Using SIESTA 5.4.2 at the WC level, the surface energy, mean nearest-neighbour distance, band gap and density of states near the Fermi level were worked out for 9 films that contain oxygen, as the table shows.

```
crystal          crystal structure    film  surface energy (J/m²)  mean nearest-neighbour distance (Å)  band gap (eV)  DOS within 0.2 eV of the Fermi level (states/eV per atom)
CrO2(001)                 P4_2/mnm   7.2 Å                  1.907                                 1.78            0.0                                                        0.1
TiWO4(100)                    Pmma   5.9 Å                  1.130                                 1.87            0.0                                                        0.2
Cd2Ag3BiO6(010)               C2/m  15.2 Å                  0.621                                 2.10            0.0                                                        0.3
MoO2(001)                 P4_2/mnm   4.0 Å                  1.762                                 1.92            0.0                                                        0.3
WO2(100)                    rutile   7.5 Å                  1.936                                 1.94            0.0                                                        0.4
VO2(001)                  P4_2/mnm   7.0 Å                  1.585                                 1.82            0.0                                                        0.4
HfWO4(010)                    Pmmm   3.4 Å                  1.383                                 2.00            0.0                                                        0.5
CuO(101)                  P4_2/mmc  10.3 Å                  0.951                                 1.88            0.0                                                        0.6
Ti2O3(0001)                   R-3c   9.3 Å                  1.967                                 1.93            0.0                                                        1.0
```

There was no obvious pattern connecting the surface energy to the mean nearest-neighbour distance in this set. The surface energy ranged from 0.621 J/m² for Cd2Ag3BiO6(010) to 1.967 J/m² for Ti2O3(0001).